This table holds ionisation energy, electron affinity and band gap of 15 films that contain sulfur, each computed with LDA using CP2K. Geometries come from an earlier relaxation with PBE.

| crystal | crystal structure | film | ionisation energy (eV) | electron affinity (eV) | band gap (eV) |
|---|---|---|---|---|---|
| AlGaS3(001) | C2/m | 6.9 Å | 6.7 | 5.0 | 1.667 |
| TiSnS4(110) | Imma | 7.6 Å | 6.3 | 5.8 | 0.507 |
| ZrSO(100) | P4/nmm | 19.9 Å | 6.2 | 5.2 | 1.059 |
| Mg6Te2SeS3(10-10) | P31m | 6.4 Å | 6.1 | 3.7 | 2.441 |
| Zn4TeSeS2(010) | Cm | 6.1 Å | 5.8 | 3.8 | 1.983 |
| La2SO6(001) | C2/c | 4.0 Å | 5.6 | 1.4 | 4.257 |
| In2Te2S(010) | Cm | 6.4 Å | 5.4 | 4.3 | 1.110 |
| GaCuSeS(010) | Cc | 11.7 Å | 5.3 | 4.5 | 0.885 |
| PbS(10-10) | P6_3mc | 14.2 Å | 5.1 | 4.6 | 0.459 |
| Mg2Zn3SnSe3S3(10-10) | P31m | 6.0 Å | 5.1 | 3.8 | 1.302 |
| Na2Bi2TeS3(010) | Cm | 8.3 Å | 5.0 | 3.5 | 1.461 |
| Ge5Te4S(010) | Cm | 4.2 Å | 5.0 | 4.2 | 0.801 |
| Al2CS(11-20) | R3m | 3.5 Å | 4.9 | 3.0 | 1.949 |
| Pb2SeS(110) | P4mm | 18.4 Å | 4.8 | 4.0 | 0.888 |
| Na2S(010) | Pnma | 4.3 Å | 3.4 | 1.9 | 1.599 |

The electron affinity tends to fall as the band gap rises, with some exceptions. Not every pair follows this. For AlGaS3(001) the band gap is 1.667 eV, for Pb2SeS(110) it is 0.888 eV, yet the electron affinity of AlGaS3(001), at 5.0 eV, is larger than the 4.0 eV of Pb2SeS(110). A further exception: ZrSO(100) has the larger band gap (1.059 eV against 0.801 eV), yet its electron affinity is larger than that of Ge5Te4S(010) (5.2 eV against 4.2 eV). TiSnS4(110) has the largest electron affinity (5.8 eV), La2SO6(001) the smallest (1.4 eV).